This table lists the minimum direct gaps of 11 crystals that contain hafnium. The values were calculated with PBE in GPAW. Before these calculations, all structures were relaxed with PBEsol. The mean atomic mass follows from the formula alone. No calculation was needed for it.

| crystal | minimum direct gap (eV) | mean atomic mass (u) |
|---|---|---|
| Rb4HfSe4 (P-43m) | 2.7 | 92.92 |
| ScHf2TaO8 (I-4) | 4.0 | 59.24 |
| HfSnO4 (P2_12_12) | 3.2 | 60.20 |
| HfSn3O8 (P-42m) | 1.8 | 55.22 |
| HfTiGe2O8 (I-4) | 2.7 | 41.63 |
| LiHf2InO6 (R3) | 4.3 | 57.47 |
| BaHfS3 (P3m1) | 1.7 | 82.40 |
| HfTi3O8 (Cmmm) | 2.1 | 37.51 |
| Sr2HfTiO6 (Pmm2) | 2.8 | 49.76 |
| HfWO5 (Pmm2) | 0.3 | 63.19 |
| HfTiO4 (Pmn2_1) | 3.6 | 48.39 |

LiHf2InO6 has a minimum direct gap of 4.3 eV. This is the largest minimum direct gap in the table. HfWO5 has the smallest minimum direct gap, at 0.3 eV. In this table, the mean atomic mass and the minimum direct gap are not clearly related.